**Table of formation energy, band gap and density for crystals that contain lutetium**

For 20 crystals that contain lutetium, the formation energy, band gap and density were calculated with PBE, using VASP, and are given below. Unlike the other columns, the mean atomic mass followed directly from the chemical formula. As is usual for PBE, the calculated volumes tend to be slightly larger than measured ones, so the densities are slightly low.

\begin{tabular}{lrrrr}
\hline
crystal & formation energy (eV/atom) & band gap (eV) & density (g/cm³) & mean atomic mass (u) \\
\hline
Lu2Zr3Al3 (Amm2) & -0.12 & 0.00 & 6.67 & 88.1 \\
Eu3LuCd2Hg2 (P-4m2) & -0.43 & 0.00 & 9.22 & 157.1 \\
LaLuCrGa6 (F-43m) & -0.43 & 0.00 & 7.43 & 87.1 \\
LuAu2 (I4/mmm) & -0.85 & 0.00 & 15.48 & 189.6 \\
LuVN2F2 (P-4m2) & -1.88 & 0.47 & 6.89 & 48.7 \\
LuBi2BrO4 (P4/mmm) & -2.03 & 1.46 & 8.75 & 92.1 \\
LuYIn2O6 (I-42m) & -2.22 & 1.85 & 7.27 & 59.0 \\
Lu2Y2S5O (C2) & -2.23 & 2.36 & 5.17 & 70.4 \\
Lu2ZrCoO6 (Fm-3m) & -2.38 & 0.00 & 8.32 & 59.6 \\
LuV2BiO8 (I-4) & -2.49 & 2.35 & 6.92 & 51.2 \\
LuCrO3 (R-3c) & -2.77 & 1.62 & 8.49 & 55.0 \\
LuSc2BiO6 (R32) & -2.83 & 1.76 & 7.26 & 57.0 \\
Lu2TaNbSi4O16 (P-4m2) & -2.97 & 2.72 & 6.23 & 41.3 \\
LaLu2YO6 (P4/mmm) & -3.07 & 2.07 & 7.54 & 67.4 \\
KLuZr2O6 (Pmm2) & -3.12 & 3.64 & 5.43 & 49.3 \\
LuAlO3 (R32) & -3.21 & 4.37 & 7.46 & 50.0 \\
LuYAl2O6 (R3) & -3.27 & 5.27 & 6.62 & 41.4 \\
LaLuAl2O6 (I-42m) & -3.28 & 3.91 & 7.27 & 46.4 \\
Lu3TaO7 (Cmcm) & -3.43 & 3.43 & 9.78 & 74.4 \\
LuYSc2O6 (Pm) & -3.55 & 3.08 & 5.52 & 45.0 \\
\hline
\end{tabular}

- Crystals with a higher formation energy mostly had a smaller band gap.
- Lu2Y2S5O and LuSc2BiO6 went against this. With a formation energy of -2.23 eV/atom, Lu2Y2S5O exceeded LuSc2BiO6, at -2.83 eV/atom, yet the band gap of Lu2Y2S5O was 2.36 eV and thus larger than the 1.76 eV of LuSc2BiO6.
- Another exception concerned LuAlO3 and LuYSc2O6. Although LuAlO3 had the higher formation energy, at -3.21 eV/atom against -3.55 eV/atom, its band gap was larger, at 4.37 eV against 3.08 eV for LuYSc2O6.
- A mean band gap of 2.66 eV was found for the 15 crystals that contain oxygen, compared with 0.09 eV for the remaining ones.